The following table summarizes calculated mean nearest-neighbour distance, density and density of states near the Fermi level for 8 crystals of space group P-6m2. The calculations employed r2SCAN as implemented in VASP 6.6.1. Unlike the other columns, the mean atomic mass is determined by the formula alone and not by the calculations.

\begin{tabular}{lrrrr}
\hline
crystal & mean atomic mass (u) & mean nearest-neighbour distance (Å) & density (g/cm³) & DOS within 0.2 eV of the Fermi level (states/eV per atom) \\
\hline
TiCu2Mo & 68 & 2.662 & 8.03 & 0.9 \\
Zr3Hf & 113 & 3.161 & 8.10 & 0.8 \\
TaNi6W & 90 & 2.505 & 12.59 & 0.6 \\
HfNbC2 & 74 & 2.262 & 10.42 & 0.5 \\
SrIr2PbO6 & 78 & 2.179 & 9.41 & 0.5 \\
ZrHf2NbN4 & 75 & 2.235 & 10.86 & 0.4 \\
Sc2AlP3 & 35 & 2.624 & 3.17 & 0.2 \\
Li6SeC & 17 & 2.171 & 2.09 & 0.1 \\
\hline
\end{tabular}

Crystals with a higher mean atomic mass tend to have a higher density. A counterexample is given by Zr3Hf and ZrHf2NbN4. With a mean atomic mass of 113 u, Zr3Hf exceeds ZrHf2NbN4 (75 u) in this respect, but its density, 8.10 g/cm³, is lower than the 10.86 g/cm³ found for ZrHf2NbN4. That Zr3Hf is less dense than ZrHf2NbN4 while having heavier atoms is explained entirely by its larger volume per atom, which is 23.188 Å³ for Zr3Hf and 11.418 Å³ for ZrHf2NbN4.